**Elastic constant C12 and Poisson's ratio across crystals of the Cu3Au type**

The table collects PET-OMat-S results from UPET 0.3.1 for the elastic constant C12 and Poisson's ratio of 10 crystals of the Cu3Au type.

| crystal | C12 (GPa) | Poisson's ratio |
|---|---|---|
| AuPt3 | 191 | 0.4114 |
| TaPd3 | 182 | 0.4076 |
| TaPt3 | 251 | 0.3998 |
| Pt3Pb | 152 | 0.3920 |
| MnPt3 | 156 | 0.3266 |
| TiPt3 | 180 | 0.3039 |
| TiNi3 | 152 | 0.2942 |
| HfRh3 | 172 | 0.2892 |
| TiPd3 | 126 | 0.2817 |
| NbZn3 | 92 | 0.2624 |

- TaPt3 has the highest elastic constant C12 in the table (251 GPa), and NbZn3 has the lowest elastic constant C12 (92 GPa).
- The data show a broad trend in which the Poisson's ratio is higher where the elastic constant C12 is higher.
- The tendency does not hold for HfRh3 and Pt3Pb. With an elastic constant C12 of 172 GPa, HfRh3 exceeds Pt3Pb (152 GPa) in this respect, but its Poisson's ratio of 0.2892 is lower than that of Pt3Pb, which is 0.3920.
- Moving one element down its group gives the series TiNi3 152 GPa, TiPd3 126 GPa, TiPt3 180 GPa, but the elastic constant C12 does not change in one direction.
- Close agreement in elastic constant C12, 182 GPa for TaPd3 and 180 GPa for TiPt3, comes with a clear difference in Poisson's ratio, 0.4076 and 0.3039.
- Averaged over the 5 crystals that contain platinum, the elastic constant C12 is 186 GPa, compared with 145 GPa for the rest.